# Calculated mean nearest-neighbour distance and surface energy of films that contain oxygen

For 15 films that contain oxygen, the table gives mean nearest-neighbour distance and surface energy as calculated with rigid-ion Morse in LAMMPS 22 Jul 2025.

```
crystal          crystal structure    film  mean nearest-neighbour distance (Å)  surface energy (J/m²)
BaSrO2(110)                 P4/mmm  10.7 Å                                2.616                   0.53
SiO2(001)                   rutile   5.4 Å                                1.654                   0.93
CaLi2GeO4(100)               I-42m  10.3 Å                                1.852                   1.16
MgZn3O4(11-20)                P3m1   6.5 Å                                1.929                   1.27
Mg5ZnO6(10-10)                P31m   9.9 Å                                1.957                   1.28
MgZn2O3(11-20)                P3m1   9.7 Å                                1.934                   1.28
MgZnO2(100)                   Ama2  14.8 Å                                1.944                   1.34
ScAlMgO4(11-20)                R3m   6.5 Å                                1.892                   1.62
Li2ZnGeO4(010)                C2/m   5.8 Å                                1.854                   1.71
Al2O3(100)                    C2/m  17.4 Å                                1.745                   1.73
ScZnAlO4(11-20)                R3m   4.8 Å                                1.882                   1.76
GeSnO4(010)                   Cmmm  10.0 Å                                1.909                   1.95
TiSnO4(110)                 I4_1md   4.7 Å                                1.870                   1.95
SnO2(001)                     Pa-3   7.8 Å                                1.992                   2.28
MgNi2O3(10-10)               P-3m1  10.3 Å                                1.994                   2.92
```

Sorting by mean nearest-neighbour distance leaves the surface energy without any clear pattern. At 2.92 J/m², the surface energy of MgNi2O3(10-10) is the highest in the table. At 0.53 J/m², that of BaSrO2(110) is the lowest.

The mean surface energy is 2.06 J/m² among the 3 crystals that contain tin and 1.46 J/m² among the rest. For Mg5ZnO6(10-10), mean nearest-neighbour distance 1.957 Å and surface energy 1.28 J/m², for MgNi2O3(10-10), 1.994 Å and 2.92 J/m²: close in mean nearest-neighbour distance, clearly apart in surface energy.